Using the chgnet package with CHGNet 0.3.0, the Poisson's ratio, longitudinal speed of sound and elastic constant C33 of 8 crystals that contain fluorine were calculated, and they are listed in the following table.

| crystal | structure | Poisson's ratio | longitudinal speed of sound (km/s) | C33 (GPa) |
|---|---|---|---|---|
| Rb2SnF6 | P-3m1 | 0.3059 | 2.721 | 24.5 |
| Tl2SnF6 | P-3m1 | 0.3335 | 2.182 | 27.7 |
| Cs2SnF6 | P-3m1 | 0.3376 | 2.599 | 28.2 |
| K2SnF6 | P-3m1 | 0.3677 | 2.837 | 28.9 |
| Ba2Fe2Se2OF2 | I4/mmm | 0.3482 | 3.655 | 56.1 |
| MnIn2F4 | I4/mmm | 0.3851 | 3.160 | 88.1 |
| ZnSnPF | P4/mmm | 0.3779 | 4.454 | 173.9 |
| CuSnPF | P4/mmm | 0.4044 | 4.116 | 238.2 |

As a tendency, the elastic constant C33 increases with the Poisson's ratio, so crystals with a higher Poisson's ratio mostly show a higher elastic constant C33. The tendency does not hold for K2SnF6 and Ba2Fe2Se2OF2. Although the Poisson's ratio of K2SnF6 is higher (0.3677 against 0.3482), its elastic constant C33 is lower (28.9 GPa against 56.1 GPa). Going down the group in the series K2SnF6 0.3677, Rb2SnF6 0.3059, Cs2SnF6 0.3376 does not change the Poisson's ratio in a consistent way.